The table lists 8 crystals that contain aluminium with their longitudinal speed of sound, bulk modulus and Poisson's ratio. All values were calculated with PBEsol in the unnamed code.

\begin{tabular}{lrrrr}
\hline
crystal & structure & longitudinal speed of sound (km/s) & bulk modulus (GPa) & Poisson's ratio \\
\hline
AlIn2Cu3O6 & C2/m & 5.86 & 149 & 0.3556 \\
AlGa2InS6 & R3 & 5.72 & 92 & 0.3324 \\
TiAlCuAg & P4mm & 5.36 & 130 & 0.3231 \\
Al2NiCu & P4/mmm & 6.40 & 153 & 0.3038 \\
Ta2Al3Ir & P6\_3/mmc & 5.49 & 199 & 0.2596 \\
GaAlN2 & P3m1 & 8.53 & 195 & 0.2584 \\
TiNbAlC & P-6m2 & 7.81 & 168 & 0.2137 \\
Hf3AlC2 & P6\_3/mmc & 5.54 & 164 & 0.1917 \\
\hline
\end{tabular}

Crystals with a higher bulk modulus tend to have a lower Poisson's ratio. The rule is not strict. Not every pair follows this. Ta2Al3Ir has a bulk modulus of 199 GPa, and Hf3AlC2 one of 164 GPa. The Poisson's ratio of Ta2Al3Ir is higher, however, at 0.2596 compared with 0.1917. At the top of the range lies Ta2Al3Ir, with a bulk modulus of 199 GPa. At the bottom lies AlGa2InS6, with 92 GPa.